This brief covers 13 oxygen vacancies in crystals that contain oxygen. Their outward shift of the neighbours and defect formation energy, as listed in the table, were calculated with r2SCAN in VASP.

```
crystal    crystal structure                                     defect  mean outward shift of neighbours (Å)  defect formation energy (eV)
K2TaNbO6                Amm2  O vacancy (site 3 of 5), cell of 29 atoms                                  0.08                         6.203
IrO2                       –         O vacancy, sheet, cell of 35 atoms                                 −0.17                         2.508
Na2Sb4O11               R-3c  O vacancy (site 3 of 3), cell of 33 atoms                                 −0.12                         3.680
Hf2SiSnO8               Cmm2  O vacancy (site 4 of 4), cell of 23 atoms                                 −0.06                         4.538
Al2O3                    R3m  O vacancy (site 2 of 3), cell of 34 atoms                                 −0.10                         7.262
HfWO5                     C2  O vacancy (next to 2 W), cell of 27 atoms                                  0.29                         5.811
RbHf2GaO6             P4/mmm  O vacancy (4-fold site), cell of 29 atoms                                  0.20                         2.279
MgZn3O4                 P3m1  O vacancy (site 4 of 8), cell of 47 atoms                                 −0.09                         5.882
SiO2                   P2_13  O vacancy (site 1 of 2), cell of 23 atoms                                 −0.25                         1.117
AlInO3                   R3c                O vacancy, cell of 39 atoms                                 −0.03                         5.326
NbPbO3      cubic perovskite                O vacancy, cell of 39 atoms                                 −0.07                         4.457
BaO                rock salt                O vacancy, cell of 31 atoms                                  0.12                         0.637
ReO3               ReO3 type                O vacancy, cell of 31 atoms                                  0.01                         2.122
```

Of all entries, the outward shift of the neighbours is largest for the O vacancy in HfWO5, at 0.29 Å, and smallest for the O vacancy in SiO2, at −0.25 Å. Comparing defect formation energy with outward shift of the neighbours across the table reveals no clear trend. The O vacancy in HfWO5 (defect formation energy 5.811 eV, outward shift of the neighbours 0.29 Å) and the O vacancy in MgZn3O4 (defect formation energy 5.882 eV, outward shift of the neighbours −0.09 Å) are nearly matched in the first property and distinct in the second. For the 3 crystals that contain hafnium, the outward shift of the neighbours averages 0.14 Å. The remaining crystals average −0.06 Å.

All defects are neutral, and their energies refer to atoms exchanged with the pure elements.